# Results for crystals that contain sulfur: density, band gap, mean nearest-neighbour distance and formation energy

This table lists the density, band gap, mean nearest-neighbour distance and formation energy of 12 crystals that contain sulfur. All values were calculated with revPBE+D3(BJ) in CP2K.

```
crystal,structure,density (g/cm³),band gap (eV),mean nearest-neighbour distance (Å),formation energy (eV/atom)
MgPbS2,P4/mmm,5.5,0.000,2.8054,-1.02
AuBiS2,P3m1,7.7,0.000,2.5867,0.01
InPbS2,P4/mmm,6.7,0.000,2.8811,-0.59
Zn2Hg2SeS3,P3m1,6.4,0.000,2.4055,-0.49
MgSnS2,P4/mmm,4.1,0.000,2.7458,-1.03
MgHgS2,P4/mmm,6.3,0.000,2.6709,-0.89
Ba2Ag2CS,P-6m2,6.3,0.000,2.7030,-0.09
Sb2Te2S,R3m,6.4,0.222,2.8954,-0.19
Cd4Te2SeS,Pm,5.6,0.235,2.6260,-0.41
Cd2HgSe2S,I-4m2,6.2,0.235,2.5957,-0.46
CdS,NiAs type,6.0,0.804,2.7138,-0.68
AlInS3,P6_3/mmc,3.9,1.329,2.3962,-0.90
```

AuBiS2 has the highest density in the table, at 7.7 g/cm³. AlInS3 has the lowest density, at 3.9 g/cm³. Compare the formation energy with the density. On the whole, a higher formation energy comes with a higher density. Take Ba2Ag2CS and InPbS2. The formation energy of Ba2Ag2CS is higher, -0.09 eV/atom against -0.59 eV/atom. But its density is lower, 6.3 g/cm³ against 6.7 g/cm³. Here is a pair with almost the same formation energy: MgHgS2 at -0.89 eV/atom, AlInS3 at -0.90 eV/atom. The density tells them apart. It is 6.3 g/cm³ for MgHgS2 and 3.9 g/cm³ for AlInS3.